## Computed band gaps in crystals with the cubic perovskite structure

For this exercise I calculated the band gaps of 13 crystals with the cubic perovskite structure with PBE0@PBE, running GPAW, and collected the results in the table below. Before these calculations, I relaxed the crystal structures with a different method, r2SCAN. I did not calculate the mean atomic mass. It comes directly from the chemical formula.

```
crystal  band gap (eV)  mean atomic mass (u)
CsPbI3             2.6                 144.2
CsPbBr3            3.0                 116.0
CsCdBr3            2.5                  97.0
CsPbCl3            3.5                  89.3
CsCaBr3            6.4                  82.5
BaSnO3             3.2                  60.8
CaTlF3             6.6                  60.3
HfGeO3             3.6                  59.8
SrSnO3             3.9                  50.9
SrZrO3             5.9                  45.4
LaAlO3             5.8                  42.8
RbCaF3             9.5                  36.5
KZnF3              7.2                  32.3
```

In most cases, the crystals whose mean atomic mass is higher are those whose band gap is smaller. Compare CsCaBr3 with HfGeO3: with mean atomic mass values of 82.5 u and 59.8 u, the mean atomic mass of CsCaBr3 is higher. Its band gap, however, is larger, at 6.4 eV against 3.6 eV. Along CsPbCl3 3.5 eV, CsPbBr3 3.0 eV, CsPbI3 2.6 eV only one element is replaced, each time by the next one down the same group, and the band gap goes down every time.